### Computed distance to the site's neighbours and change in volume per atom for a set of point defects in crystals that contain strontium

Listed below are 13 point defects in crystals that contain strontium together with their distance to the site's neighbours and change in volume per atom. Each value comes from a calculation with PBEsol in VASP.

```
crystal     crystal structure                                            defect  mean distance to neighbours (Å)  change in volume (%)
SrAg2                    Imma                                            25% La                             3.50                  -1.2
SrMgSe2                  R-3m  25% Br, −1.5% biaxial strain in the (0001) plane                             3.48                  12.0
SrSi2                  P4_132                                            25% Ba                             3.32                   2.0
Ba5SrO6                  C2/m                        Rb-doped, cell of 24 atoms                             2.89                  -0.3
BaSrAl8                  C2/m                        In-doped, cell of 30 atoms                             2.77                   1.2
SrAgSF                 P4/nmm                        Bi-doped, cell of 32 atoms                             2.67                   0.3
SrIn2As2             P6_3/mmc                         P-doped, cell of 30 atoms                             2.64                  -0.7
Sr2Sc2As2C              P-6m2                         P-doped, cell of 28 atoms                             2.63                   3.9
Sr2Hf3O8                 C2/m                        Se-doped, cell of 26 atoms                             2.62                   3.7
Sr6SiGeO2                Imm2                                           12.5% N                             2.50                   0.5
BaSrZrTiO6                I-4                         Y-doped, cell of 40 atoms                             2.20                   1.7
Sr2ZrRuO6                I4/m                                           16.7% F                             2.18                   2.4
Sr3Sn2O7                 Cmcm                        Sb-doped, cell of 24 atoms                             2.06                   1.7
```

The largest change in volume per atom in the table belongs to SrMgSe2 with 25% Br (12.0 %), and the smallest belongs to SrAg2 with 25% La (-1.2 %). There is no clear connection between the change in volume per atom and the distance to the site's neighbours of these crystals.